Electron affinity and minimum direct gap calculated for films with (110) faces

Listed here are 9 films with (110) faces together with their electron affinity and minimum direct gap, which were obtained from PBE+D3(BJ) calculations in CP2K.

| crystal | crystal structure | film | electron affinity (eV) | minimum direct gap (eV) |
|---|---|---|---|---|
| SiO2(110) | rutile | 14.8 Å | 4.3 | 3.8 |
| CaHF(110) | half-Heusler | 7.6 Å | 0.7 | 4.7 |
| Ga5As2P3(110) | – | 10 Å, As at the surface | 4.0 | 1.4 |
| AlAs(110) | zinc blende | 4.1 Å | 3.6 | 2.2 |
| LiCl(110) | rock salt | 9.0 Å | 1.6 | 5.0 |
| SiC(110) | zinc blende | 9.3 Å, H-capped | 2.9 | 2.2 |
| Ge(110) | diamond | 8.0 Å, H-capped | 3.6 | 1.3 |
| InAs(110) | zinc blende | 10.8 Å | 4.2 | 0.6 |
| ZnCdTeS(110) | – | 9 Å, S at the surface | 4.4 | 1.1 |

In most cases, a larger minimum direct gap goes together with a smaller electron affinity. One deviation concerns SiO2(110) and Ge(110), where the minimum direct gap is larger for SiO2(110) (3.8 eV, compared with 1.3 eV for Ge(110)) but the electron affinity of SiO2(110) (4.3 eV) is larger than that of Ge(110) (3.6 eV). On average, crystals that contain arsenic (3 of them) show a minimum direct gap of 1.4 eV, and the others one of 3.0 eV.